**Substitution energy and distance to the site's neighbours of gallium-doped crystals from calculation**

For 14 gallium-doped crystals I calculated the substitution energy and distance to the site's neighbours with SevenNet-l3i5+D3(BJ), running the calculations in SevenNet. The results are in the table that follows.

| crystal | crystal structure | defect | substitution energy (eV) | mean distance to neighbours (Å) |
|---|---|---|---|---|
| Cu2ZnSnSe4 | I-4 | Ga-doped, cell of 32 atoms | -0.44 | 2.444 |
| Cu2HgSiSe4 | I-4 | Ga-doped, cell of 32 atoms | -0.40 | 2.427 |
| HgCdTe2 | R3m | Ga-doped, cell of 28 atoms | -0.33 | 2.671 |
| CrSiTe3 | R-3 | Ga-doped, cell of 30 atoms | -0.17 | 2.546 |
| AlInBi2 | P-4m2 | Ga-doped, cell of 32 atoms | -0.16 | 2.752 |
| TiSnS4 | P3m1 | Ga-doped, cell of 24 atoms | 0.08 | 2.464 |
| ZnCd2Te3 | P3m1 | Ga-doped, cell of 24 atoms | 0.29 | 2.718 |
| Al2In5P7 | R3m | Ga-doped, cell of 42 atoms | 0.39 | 2.439 |
| ZnCdSeS | R3m | Ga-doped, cell of 32 atoms | 0.45 | 2.375 |
| Sr2HfSnO6 | I4/m | Ga-doped, cell of 40 atoms | 1.13 | 2.028 |
| Be4TeO7 | F-43m | Ga-doped, cell of 48 atoms | 1.99 | 1.806 |
| ScAlO3 | R32 | Ga-doped, cell of 40 atoms | 2.80 | 2.029 |
| Si3Ge2SnN8 | C2 | Ga-doped, cell of 28 atoms | 2.95 | 1.918 |
| BaAl2Si2O8 | P-3 | Ga-doped, cell of 39 atoms | 5.26 | 1.830 |

I find the highest substitution energy for Ga-doped BaAl2Si2O8, 5.26 eV, and the lowest for Ga-doped Cu2ZnSnSe4, -0.44 eV. As a tendency, the distance to the site's neighbours falls as the substitution energy rises in this table.

Ga-doped ZnCd2Te3 and Ga-doped Cu2HgSiSe4 go against this: with 0.29 eV against -0.40 eV, Ga-doped ZnCd2Te3 has the higher substitution energy, while its distance to the site's neighbours (2.718 Å) is larger than that of Ga-doped Cu2HgSiSe4 (2.427 Å). Averaged over the 4 crystals that contain oxygen, the substitution energy is 2.79 eV, compared with 0.27 eV for the remaining crystals. Each defect is neutral, and its energy is taken relative to the pure elements with which atoms are exchanged.